This section collects maximum gap near the Fermi level and maximum atomic spin moment for 11 point defects in crystals that contain oxygen. All values are my own HSEsol results from VASP. Structural relaxation was done separately, with r2SCAN, before these runs.

| crystal | crystal structure | defect | max. gap near the Fermi level (eV) | max. spin moment of an atom (μB) |
|---|---|---|---|---|
| AlGaO3 | R32 | Al vacancy, cell of 39 atoms | 3.99 | 0.600 |
| Mg2ZnO3 | P-3m1 | 16.7% N | 2.30 | 0.560 |
| MnAl2O4 | spinel | Ag-doped, cell of 56 atoms | 3.88 | 4.493 |
| MnAgPO4 | P-1 | Sn-doped, cell of 28 atoms | 1.57 | 4.590 |
| HfO2 | rutile | 12.5% F | 4.40 | 0.364 |
| RbMgBO3 | P6_3/mmc | Rb vacancy, cell of 35 atoms | 5.37 | 0.099 |
| Sc2GaInO6 | R3 | Sc vacancy (site 2 of 2), cell of 39 atoms | 2.67 | 0.689 |
| LiIO3 | P6_3 | Co-doped, cell of 30 atoms | 2.27 | 1.934 |
| K2BrClO6 | R3m | K vacancy (site 1 of 2), cell of 69 atoms | 5.73 | 0.028 |
| ZrO2 | P4_2/nmc | Nb-doped, cell of 24 atoms | 3.28 | 0.840 |
| Al2SiO5 | P-1 | Al vacancy (site 4 of 4), cell of 31 atoms | 5.23 | 0.657 |

Of all entries, Sn-doped MnAgPO4 shows the largest maximum atomic spin moment (4.590 μB) and the K vacancy in K2BrClO6 the smallest (0.028 μB). I see a general tendency for the maximum gap near the Fermi level to decrease as the maximum atomic spin moment increases. Ag-doped MnAl2O4 and Mg2ZnO3 with 16.7% N go against this: Ag-doped MnAl2O4 has the larger maximum atomic spin moment of the two (4.493 μB against 0.560 μB), yet its maximum gap near the Fermi level is larger (3.88 eV against 2.30 eV).